Table of band gap and mean nearest-neighbour distance for crystals that contain boron

Calculations with GFN1-xTB in tblite 0.8.0 give the band gap and mean nearest-neighbour distance of the 13 crystals that contain boron listed below. Unlike the other columns, the mean atomic mass comes from the chemical formula, not from the calculations.

```json
[
  {"crystal": "ScB3N4", "structure": "Pm", "band gap (eV)": 0.46, "mean atomic mass (u)": 17, "mean nearest-neighbour distance (Å)": 1.542},
  {"crystal": "AlB7P4N4", "structure": "Pmm2", "band gap (eV)": 0.37, "mean atomic mass (u)": 18, "mean nearest-neighbour distance (Å)": 1.609},
  {"crystal": "AlB5P3N3", "structure": "C2", "band gap (eV)": 1.73, "mean atomic mass (u)": 18, "mean nearest-neighbour distance (Å)": 1.614},
  {"crystal": "B7PN6", "structure": "I-4m2", "band gap (eV)": 2.18, "mean atomic mass (u)": 14, "mean nearest-neighbour distance (Å)": 1.615},
  {"crystal": "B4AsN3", "structure": "Cm", "band gap (eV)": 2.22, "mean atomic mass (u)": 20, "mean nearest-neighbour distance (Å)": 1.637},
  {"crystal": "B2AsN", "structure": "R3m", "band gap (eV)": 0.00, "mean atomic mass (u)": 28, "mean nearest-neighbour distance (Å)": 1.724},
  {"crystal": "B4SbN3", "structure": "P-43m", "band gap (eV)": 1.10, "mean atomic mass (u)": 26, "mean nearest-neighbour distance (Å)": 1.753},
  {"crystal": "B5As4N", "structure": "R3m", "band gap (eV)": 0.00, "mean atomic mass (u)": 37, "mean nearest-neighbour distance (Å)": 1.907},
  {"crystal": "AlB7P8", "structure": "Fmm2", "band gap (eV)": 0.32, "mean atomic mass (u)": 22, "mean nearest-neighbour distance (Å)": 1.909},
  {"crystal": "InB5P6", "structure": "P-62m", "band gap (eV)": 0.00, "mean atomic mass (u)": 30, "mean nearest-neighbour distance (Å)": 1.944},
  {"crystal": "BP", "structure": "wurtzite", "band gap (eV)": 2.57, "mean atomic mass (u)": 21, "mean nearest-neighbour distance (Å)": 1.979},
  {"crystal": "B5As4P", "structure": "R3m", "band gap (eV)": 1.39, "mean atomic mass (u)": 38, "mean nearest-neighbour distance (Å)": 2.021},
  {"crystal": "BAs", "structure": "wurtzite", "band gap (eV)": 2.00, "mean atomic mass (u)": 43, "mean nearest-neighbour distance (Å)": 2.037}
]
```

As a rule, though not without exceptions, a larger mean nearest-neighbour distance goes with a higher mean atomic mass in this table. Compare BP with B2AsN: a larger mean nearest-neighbour distance for BP (1.979 Å against 1.724 Å) comes with a lower mean atomic mass (21 u against 28 u). The largest mean nearest-neighbour distance belongs to BAs (2.037 Å), the smallest mean nearest-neighbour distance to ScB3N4 (1.542 Å).